## Density and net spin moment per atom for a set of crystals of space group Immm

The table below lists the density and net spin moment per atom of 15 crystals of space group Immm, calculated with PBE in VASP.

| crystal | density (g/cm³) | net moment per atom (μB) |
|---|---|---|
| GaFeF5 | 3.9 | 0.57 |
| Ta2CrC3 | 11.7 | 0.37 |
| Ti2TaVO8 | 5.8 | 0.17 |
| Zn4CoO5 | 6.6 | 0.30 |
| Cs2TiAsP | 2.7 | 0.16 |
| AlFeF5 | 3.4 | 0.57 |
| Ti2CrN3 | 5.6 | 0.33 |
| Nb3CrO8 | 5.5 | 0.22 |
| HfV3O8 | 6.0 | 0.25 |
| ZrCr2N3 | 6.5 | 0.88 |
| V3SnO8 | 5.2 | 0.25 |
| TaNbV2O8 | 6.2 | 0.33 |
| Co4Pd | 9.6 | 1.43 |
| Hf2TiSe6 | 7.2 | 0.07 |
| Hf2TiS6 | 5.7 | 0.03 |

No clear relation between net spin moment per atom and density shows up in this table. For the 5 entries that contain titanium, the mean net spin moment per atom comes to 0.15 μB. For the rest it is 0.52 μB. The largest net spin moment per atom in the table belongs to Co4Pd (1.43 μB), the smallest to Hf2TiS6 (0.03 μB).